Using SIESTA at the LDA level, we computed the work function, maximum atomic spin moment and density of states near the Fermi level of 8 films that contain chromium. The table collects these results. The crystal structures had been relaxed with PBEsol before these calculations.

| crystal | crystal structure | film | work function (eV) | max. spin moment of an atom (μB) | DOS within 0.2 eV of the Fermi level (states/eV per atom) |
|---|---|---|---|---|---|
| TiCrN2(110) | P4/mmm | 8.3 Å | 3.602 | 2.4 | 0.6 |
| ZnCrFeCo(110) | F-43m | 6.1 Å | 4.423 | 3.4 | 1.2 |
| Cr3NiSb4(10-10) | P-3m1 | 10.3 Å | 4.810 | 3.1 | 0.6 |
| BaCr2As2(101) | I4/mmm | 7.6 Å | 4.108 | 3.3 | 0.8 |
| HfTiCrN3(110) | I4mm | 4.3 Å | 2.891 | 1.6 | 0.4 |
| CrSb2(010) | Pnnm | 16.9 Å | 4.721 | 3.3 | 0.8 |
| Ti2CrN3(10-10) | P-3m1 | 5.1 Å | 3.624 | 0.8 | 0.5 |
| CrTe(10-10) | NiAs type | 10.5 Å | 4.700 | 3.8 | 0.6 |

Of the crystals in the table, CrTe(10-10) has the largest maximum atomic spin moment, 3.8 μB, and Ti2CrN3(10-10) has the smallest, 0.8 μB. In most cases, the crystal with the higher density of states near the Fermi level also has the larger maximum atomic spin moment. The tendency does not hold for BaCr2As2(101) and CrTe(10-10). The density of states near the Fermi level of BaCr2As2(101) is higher, 0.8 states/eV per atom against 0.6 states/eV per atom, but its maximum atomic spin moment, 3.3 μB, is smaller than that of CrTe(10-10), 3.8 μB. If we take only the 3 crystals that contain titanium, we find a mean maximum atomic spin moment of 1.6 μB, compared with 3.4 μB for all others.